Below are the density and volume per atom of 9 crystals of space group P3m1. None of these numbers are measured. They come from PET-OMat-S calculations done in UPET 0.3.1. The mean atomic mass in the table is not a calculated result. It follows directly from the formula.

| crystal | density (g/cm³) | mean atomic mass (u) | volume per atom (Å³) |
|---|---|---|---|
| Cd8Te5S3 | 5.2 | 102 | 32.342 |
| Cd2SeS | 5.0 | 84 | 27.997 |
| ScAlAs2 | 3.5 | 55 | 26.189 |
| In6As3P2N | 5.2 | 82 | 26.174 |
| MnCdS2 | 4.0 | 58 | 24.106 |
| TiNb3Mo2C3 | 7.6 | 62 | 13.500 |
| GaBAsN | 5.3 | 42 | 13.172 |
| HfTaNbC3 | 11.6 | 81 | 11.690 |
| NbCr2MoN4 | 7.7 | 44 | 9.450 |

Looking at the density, the range runs from 3.5 g/cm³ for ScAlAs2 up to 11.6 g/cm³ for HfTaNbC3. The volume per atom and the density broadly run in opposite directions here. A larger volume per atom usually means a lower density, though not in every case.

The trend does not hold everywhere. Cd8Te5S3 has a larger volume per atom than MnCdS2 (32.342 Å³ vs. 24.106 Å³), and still its density (5.2 g/cm³) is higher than that of MnCdS2 (4.0 g/cm³). Cd8Te5S3 is the denser crystal even though each of its atoms occupies more space than in MnCdS2. Its atoms are simply heavier, at 102 u on average against 58 u. Because density is mean atomic mass over volume per atom, this is enough to put Cd8Te5S3 ahead.